We calculated the minimum direct gaps of 12 crystals that contain sulfur with LDA, using VASP 6.6.1, and the results are listed below. The crystal structures had been relaxed with PBEsol before these calculations. The mean atomic mass does not come out of the calculations but follows from the chemical formula.

| crystal | structure | minimum direct gap (eV) | mean atomic mass (u) |
|---|---|---|---|
| Pb5TeSe2S2 | I4mm | 0.31 | 138.6 |
| Cd5Se2S3 | R3m | 0.49 | 81.6 |
| CaPbS2 | R-3m | 1.54 | 77.8 |
| BaSnS3 | P6_3/mmc | 0.34 | 70.4 |
| Cd4SiS6 | Cc | 1.32 | 60.9 |
| Zn2SeS | P6_3mc | 1.35 | 60.4 |
| SrCu2S2 | I4/mmm | 0.96 | 55.8 |
| MgIn2S4 | spinel | 1.65 | 54.6 |
| Li2CdSnS4 | Pmn2_1 | 1.84 | 46.7 |
| BaSO3 | P2_1/m | 4.24 | 43.5 |
| CdSO3 | P2_1/m | 3.36 | 38.5 |
| SrSO3 | P2_1/m | 4.30 | 33.5 |

On the whole, a higher mean atomic mass goes with a smaller minimum direct gap in this table. Expect some exceptions. Compare CaPbS2 with SrCu2S2: CaPbS2 has a higher mean atomic mass (77.8 u versus 55.8 u), and still its minimum direct gap of 1.54 eV is larger than the 0.96 eV of SrCu2S2. The minimum direct gap ranges from 0.31 eV for Pb5TeSe2S2 up to 4.30 eV for SrSO3. The 3 crystals that contain oxygen have a mean minimum direct gap of 3.97 eV. For the others the mean is 1.09 eV.